**Worked example: the lattice parameter a and density of crystals of space group P-42m that contain nitrogen**

Here we look at 9 crystals of space group P-42m that contain nitrogen. Their lattice parameter a and density, as listed below, are results of calculations with SevenNet-0, performed in SevenNet. The mean atomic mass is included for comparison. It is fixed by the formula and is not a computed result.

```
crystal    a (Å)  density (g/cm³)  mean atomic mass (u)
YGa2InN4   4.839             5.73                  49.9
YAl2InN4   4.746             4.72                  39.2
ScGa2InN4  4.740             5.46                  44.4
ScAl2InN4  4.654             4.35                  33.7
Al2InAsN4  4.639             4.82                  37.5
ScAlGa2N4  4.615             4.57                  33.4
Al2GaInN4  4.595             5.01                  36.8
Al2InBN4   4.423             4.65                  29.5
ScGaB2N4   4.061             4.38                  24.0
```

Among these crystals, the lattice parameter a is largest for YGa2InN4 and smallest for ScGaB2N4, with values of 4.839 Å and 4.061 Å respectively. Broadly speaking, the mean atomic mass increases with the lattice parameter a in this set, so that a larger lattice parameter a generally means a higher mean atomic mass. The trend does not hold for YAl2InN4 and ScGa2InN4. Although the lattice parameter a of YAl2InN4 is larger (4.746 Å compared with 4.740 Å), its mean atomic mass of 39.2 u is lower than the 44.4 u of ScGa2InN4.